Below are 9 cadmium-doped crystals. For each one the table gives the change in volume per atom and distance to the site's neighbours, as calculated with LDA in VASP 6.6.1.

```
crystal     crystal structure                                                               defect  change in volume (%)  mean distance to neighbours (Å)
AlGa2InO6                  R3                                           Cd-doped, cell of 40 atoms                 0.321                           2.2295
GaIn2N3                  P3m1                                           Cd-doped, cell of 36 atoms                 1.528                           2.2512
AlInO3                    R3c                                           Cd-doped, cell of 40 atoms                 0.102                           2.2686
NaNbO3                    R3c                                           Cd-doped, cell of 40 atoms                −0.147                           2.4197
Al2GaP3                  P3m1                                           Cd-doped, cell of 24 atoms                 1.522                           2.4836
GaIn5P6                    Pm                                           Cd-doped, cell of 24 atoms                −0.303                           2.4965
Al4AsP3                  Amm2  Cd-doped, −1.2% biaxial strain in the (001) plane, cell of 32 atoms                 1.117                           2.5073
Al2AsP                   P3m1                                           Cd-doped, cell of 36 atoms                 0.818                           2.5552
GaInAg2Te4                I-4                                           Cd-doped, cell of 32 atoms                 0.699                           2.7552
```

There is no obvious link between change in volume per atom and distance to the site's neighbours among these crystals. At the top end of the change in volume per atom range sits Cd-doped GaIn2N3 with 1.528 %, and at the bottom end sits Cd-doped GaIn5P6 with −0.303 %.